### Calculated effective electron mass, formation energy and band gap for crystals of space group Cm that contain sulfur

For this part of the report, 16 crystals of space group Cm that contain sulfur were calculated with HSE06 in VASP, and their effective electron mass, formation energy and band gap are given in the table. The mean atomic mass in the table was not a result of the calculations but followed directly from the formula of each crystal.

| crystal | electron mass (mₑ) | formation energy (eV/atom) | mean atomic mass (u) | band gap (eV) |
|---|---|---|---|---|
| GaAgHg2Se3S | 0.071 | −0.44 | 106 | 0.73 |
| Na2CdSnSe3S | 0.226 | −0.84 | 68 | 1.93 |
| ZnIn2Se3S | 0.163 | −0.73 | 81 | 1.92 |
| GaAgHg2SeS3 | 0.105 | −0.42 | 94 | 1.05 |
| Na4TiZn2SnSe6S2 | 0.286 | −0.98 | 58 | 1.63 |
| Sn4Se5S3 | 0.346 | −0.39 | 80 | 1.22 |
| Cu2HgSnSe3S | 0.069 | −0.39 | 89 | 0.52 |
| Cu2HgSiTe3S | 0.191 | −0.29 | 96 | 0.92 |
| Na2MgSnSe3S | 0.279 | −1.00 | 57 | 2.05 |
| Cu2HgSnSeS3 | 0.104 | −0.39 | 78 | 0.76 |
| Ag2HgSiTe3S | 0.148 | −0.25 | 107 | 1.12 |
| Al3GaTe2S4 | 0.388 | −0.92 | 53 | 2.91 |
| ZnIn2SeS3 | 0.193 | −0.74 | 67 | 2.26 |
| Ga4Te2Se3S | 0.380 | −0.64 | 80 | 2.62 |
| Na2ZnSnSe3S | 0.209 | −0.84 | 62 | 1.37 |
| Au2HgSiTe3S | 0.153 | −0.16 | 130 | 0.84 |

Crystals with a larger band gap tended to have a larger effective electron mass as well. This did not hold for ZnIn2SeS3 and Sn4Se5S3. The band gap of ZnIn2SeS3 was larger, 2.26 eV against 1.22 eV, yet its effective electron mass was smaller, 0.193 mₑ against 0.346 mₑ.

The series Cu2HgSiTe3S 0.92 eV, Ag2HgSiTe3S 1.12 eV, Au2HgSiTe3S 0.84 eV replaced one element by the member below it in the same group, yet the band gap went up at some steps and down at others. The mean band gap was 0.85 eV for the 7 crystals that contain mercury and 1.99 eV for the remaining ones.